For 6 crystals that contain iodine, the densities of states near the Fermi level were calculated with r2SCAN, using VASP 6.6.1, and are collected in the following table. Before these calculations, the structures were relaxed with r2SCAN+rVV10. The mean atomic mass in the table was not calculated but follows from the formula of each crystal.

| crystal | DOS within 0.2 eV of the Fermi level (states/eV per atom) | mean atomic mass (u) |
|---|---|---|
| V2TeI2O (P4mm) | 0.91 | 83.2 |
| FeCoPI (Pmm2) | 0.52 | 68.2 |
| Cr2TeI2O (Pmm2) | 0.46 | 83.6 |
| GeSnI2O2 (P4mm) | 0.34 | 79.5 |
| MoPI (P6_3mc) | 0.30 | 84.6 |
| Ga2TeI2O (Pmm2) | 0.12 | 89.5 |

The density of states near the Fermi level and the mean atomic mass broadly run in opposite directions: the crystals with a higher density of states near the Fermi level mostly have a lower mean atomic mass. This does not hold for V2TeI2O and FeCoPI. The density of states near the Fermi level of V2TeI2O is higher (0.91 states/eV per atom against 0.52 states/eV per atom), but its mean atomic mass is higher, at 83.2 u against 68.2 u. The density of states near the Fermi level ranges from 0.12 states/eV per atom for Ga2TeI2O to 0.91 states/eV per atom for V2TeI2O.